**Computed minimum direct gap, ionisation energy and electron affinity of films that contain aluminium**

The following table holds the minimum direct gap, ionisation energy and electron affinity of 10 films that contain aluminium. Each value was obtained from an HSE06@PBE calculation in GPAW. The crystal structures had been relaxed beforehand with a different method, PBE.

| crystal | crystal structure | film | minimum direct gap (eV) | ionisation energy (eV) | electron affinity (eV) |
|---|---|---|---|---|---|
| InAlN2(010) | Pmc2_1 | 17.4 Å | 2.109 | 6.0 | 3.974 |
| Al2Ga3AsP4(100) | Imm2 | 7.9 Å | 2.018 | 5.9 | 3.863 |
| Al2GaAs3(010) | – | 12 Å, As at the surface | 2.110 | 5.5 | 3.842 |
| Ga3AlN4(010) | Cm | 4.8 Å | 2.552 | 6.4 | 3.822 |
| Al2InSb3(11-20) | P3m1 | 9.0 Å | 1.716 | 5.1 | 3.724 |
| AlAgO2(11-20) | R-3m | 4.4 Å | 2.781 | 6.4 | 3.612 |
| LiAlS2(11-20) | R3m | 9.5 Å | 3.404 | 6.7 | 3.482 |
| AlGa2InP4(010) | Cm | 4.0 Å | 2.881 | 6.2 | 3.455 |
| AlGaO3(100) | – | 12 Å, Al at the surface | 4.738 | 8.2 | 3.447 |
| AlN(10-10) | P6_3/mmc | 11.5 Å | 2.882 | 5.5 | 2.602 |

Among these crystals, InAlN2(010) reaches the largest electron affinity. The crystal with the smallest electron affinity is AlN(10-10). The minimum direct gap mostly falls as the electron affinity rises. One exception is InAlN2(010). Its electron affinity of 3.974 eV exceeds the 3.724 eV of Al2InSb3(11-20), but its minimum direct gap (2.109 eV) is larger than that of Al2InSb3(11-20) (1.716 eV). The electron affinity hardly separates AlGa2InP4(010) (3.455 eV) from AlGaO3(100) (3.447 eV). The minimum direct gap does, with 2.881 eV against 4.738 eV.